## Computed outward shift of the neighbours and maximum gap near the Fermi level for point defects in crystals that contain tellurium

This table gives calculated values, not measured ones: the outward shift of the neighbours and maximum gap near the Fermi level of 13 point defects in crystals that contain tellurium, obtained with r2SCAN+D3(BJ) in VASP 6.6.1.

| crystal | crystal structure | defect | mean outward shift of neighbours (Å) | max. gap near the Fermi level (eV) |
|---|---|---|---|---|
| Bi2Sb2Te3S3 | R3m | Te-on-S antisite (site 3 of 3), cell of 30 atoms | 0.11 | 0.480 |
| Mo4Te2Se3S3 | Pm | Te-on-Se antisite (site 3 of 3), cell of 24 atoms | 0.05 | 0.675 |
| Bi2Sb2Te5Se | Pm | Te-on-Sb antisite (next to 1 Se and 5 Te), cell of 30 atoms | 0.03 | 0.226 |
| W2MoTeS5 | Cm | S vacancy (site 2 of 5), cell of 26 atoms | -0.01 | 0.503 |
| Sb4Te5Se | C2/m | Sb vacancy (next to 1 Se and 5 Te), cell of 29 atoms | -0.02 | 0.347 |
| W2TeSeS2 | P3m1 | Se-on-Te antisite, cell of 24 atoms | -0.03 | 0.716 |
| Sb6Te8Se | Cm | Se-on-Te antisite (site 4 of 5), cell of 30 atoms | -0.04 | 0.330 |
| WMoTeS3 | P3m1 | S-on-Te antisite, cell of 24 atoms | -0.04 | 0.638 |
| Bi3SbTe4S2 | R3m | Te-on-Bi antisite (site 1 of 3), cell of 30 atoms | -0.05 | 0.235 |
| Bi4Te3S3 | R3m | S-on-Te antisite (site 2 of 3), cell of 30 atoms | -0.08 | 0.672 |
| Sb2Te2Se | Cm | Te vacancy (site 1 of 4), cell of 29 atoms | -0.19 | 0.448 |
| In2TeSe | R3m | Te vacancy, cell of 27 atoms | -0.41 | 0.736 |
| Ga7InTe3Se5 | P3m1 | Te vacancy (site 3 of 3), cell of 47 atoms | -0.43 | 0.632 |

Of all entries, the Te-on-S antisite in Bi2Sb2Te3S3 reaches the largest outward shift of the neighbours (0.11 Å), while the Te vacancy in Ga7InTe3Se5 shows the smallest (-0.43 Å). Across these crystals, knowing the maximum gap near the Fermi level tells little about the outward shift of the neighbours. The maximum gap near the Fermi level hardly separates the S-on-Te antisite in WMoTeS3 (0.638 eV) from the Te vacancy in Ga7InTe3Se5 (0.632 eV), while the outward shift of the neighbours does: -0.04 Å against -0.43 Å.